Maximum zone-centre phonon frequency without LO shift, minimum optical phonon frequency and bulk modulus: calculated values for crystals of three elements

The 10 crystals of three elements in this table are compared by maximum zone-centre phonon frequency without LO shift, minimum optical phonon frequency and bulk modulus. The calculations used SevenNet-0 and were run in SevenNet.

| crystal | max. phonon at Γ, no LO shift (cm⁻¹) | min. optical phonon at Γ (cm⁻¹) | bulk modulus (GPa) |
|---|---|---|---|
| ZrTiSi2 (Pmn2_1) | 371 | 120 | 137.94 |
| V6CN2 (P-31m) | 579 | 133 | 292.82 |
| EuAlGa3 (I4mm) | 285 | 46 | 50.90 |
| YInN2 (C2/m) | 547 | 88 | 149.51 |
| Hf3Si3N8 (C2) | 905 | 86 | 173.33 |
| NbSeO (Cmmm) | 466 | −127 | 127.70 |
| TaAl4C4 (P-3m1) | 819 | 54 | 178.98 |
| AgPtMo2 (Pmm2) | 181 | 56 | 229.47 |
| LiTaTe2 (P6_3/mmc) | 226 | 26 | 50.36 |
| Gd2AuSb4 (P-4m2) | 152 | 28 | 65.43 |

- V6CN2 has the highest minimum optical phonon frequency in the table (133 cm⁻¹). The lowest minimum optical phonon frequency is found for NbSeO (−127 cm⁻¹).
- There is a general tendency for the bulk modulus to be higher where the minimum optical phonon frequency is higher.
- ZrTiSi2 and TaAl4C4 run against this tendency. Although the minimum optical phonon frequency of ZrTiSi2 is higher, 120 cm⁻¹ as against 54 cm⁻¹, its bulk modulus (137.94 GPa) is lower than that of TaAl4C4 (178.98 GPa).
- The 3 crystals that contain nitrogen have a mean minimum optical phonon frequency of 102 cm⁻¹. For the others the mean is 29 cm⁻¹.

Frequencies listed as negative are imaginary. Their presence means that the structure, as given, is not stable.